The table lists Fermi velocity and mean nearest-neighbour distance for 11 crystals of three elements. All values were calculated with PBEsol in CP2K.

```
crystal     structure  mean Fermi velocity (×10⁵ m/s)  mean nearest-neighbour distance (Å)
Ti2AlGa          Pmmm                           3.313                                 2.77
TiNbMo2         F-43m                           5.427                                 2.75
LiCdPd2       Heusler                          10.258                                 2.70
TiTaCu2          Pmmm                           4.025                                 2.68
ZnAuAs   half-Heusler                           7.686                                 2.65
TaCo2Rh        P4/mmm                           3.182                                 2.60
Ti2CoCu        P4/mmm                           2.478                                 2.57
AlNiCu           Imm2                           6.157                                 2.49
CoWSi    half-Heusler                           2.317                                 2.39
Ni2PBr          P-6m2                           2.738                                 2.37
ZrNbN2           R-3m                           8.529                                 2.23
```

The Fermi velocity and the mean nearest-neighbour distance show no clear relation in this table.